The volume per atom and density of 6 crystals that contain nickel were computed with UPET 0.3.1, using PET-OMat-S, and are shown in the following table. One column, the mean atomic mass, comes from the formula rather than from the calculations.

| crystal | structure | mean atomic mass (u) | volume per atom (Å³) | density (g/cm³) |
|---|---|---|---|---|
| Ni8Si3Ge | Pm | 52 | 11.2 | 7.740 |
| Fe7Ni | P-6m2 | 56 | 10.4 | 8.993 |
| MnCo5Ni4 | P3m1 | 58 | 10.8 | 8.992 |
| NiPd3PtSi5 | P4mm | 71 | 13.8 | 8.602 |
| NiCu5AgPt | Pmm2 | 85 | 12.9 | 10.927 |
| TaNiSiGe | Pm | 85 | 14.8 | 9.549 |

In most cases, the crystals with a higher density are also those with a higher mean atomic mass. The tendency does not hold for Fe7Ni and NiPd3PtSi5. With 8.993 g/cm³ against 8.602 g/cm³, Fe7Ni has the higher density, but with 56 u against 71 u, its mean atomic mass is lower. The volume per atom of NiPd3PtSi5 is 13.8 Å³, that of Fe7Ni only 10.4 Å³. This difference accounts for the lower density of NiPd3PtSi5, despite its heavier atoms, because density is the mean atomic mass divided by the volume per atom. Of the crystals in the table, NiCu5AgPt has the highest density (10.927 g/cm³) and Ni8Si3Ge the lowest (7.740 g/cm³).